# Results for crystals of three elements: minimum direct gaps

We calculated the minimum direct gaps of 10 crystals of three elements with G0W0@LDA, using ABINIT 10.8.3, and collected the results in this table. The crystal structures were relaxed with PBEsol before these calculations. Unlike the other columns, the mean atomic mass is simply worked out from each formula.

```json
[
  {"crystal": "Sr3TeO2 (P-3m1)", "mean atomic mass (u)": 70, "minimum direct gap (eV)": 1.0},
  {"crystal": "Cu4SO (P-43m)", "mean atomic mass (u)": 50, "minimum direct gap (eV)": 1.7},
  {"crystal": "NaCu3O2 (R-3m)", "mean atomic mass (u)": 41, "minimum direct gap (eV)": 2.5},
  {"crystal": "HfTiO4 (P4/mmm)", "mean atomic mass (u)": 48, "minimum direct gap (eV)": 2.8},
  {"crystal": "Cs2HgTe (Heusler)", "mean atomic mass (u)": 149, "minimum direct gap (eV)": 2.9},
  {"crystal": "KNbO3 (Pm)", "mean atomic mass (u)": 36, "minimum direct gap (eV)": 4.2},
  {"crystal": "NaNbO3 (R3m)", "mean atomic mass (u)": 33, "minimum direct gap (eV)": 4.9},
  {"crystal": "Cs2IBr (P4/mmm)", "mean atomic mass (u)": 118, "minimum direct gap (eV)": 6.0},
  {"crystal": "BaICl (half-Heusler)", "mean atomic mass (u)": 100, "minimum direct gap (eV)": 6.5},
  {"crystal": "HfSiO4 (F-43m)", "mean atomic mass (u)": 45, "minimum direct gap (eV)": 7.4}
]
```

Among these, HfSiO4 has the largest minimum direct gap (7.4 eV) and Sr3TeO2 has the smallest minimum direct gap (1.0 eV). For this set, the minimum direct gap and the mean atomic mass look largely unrelated.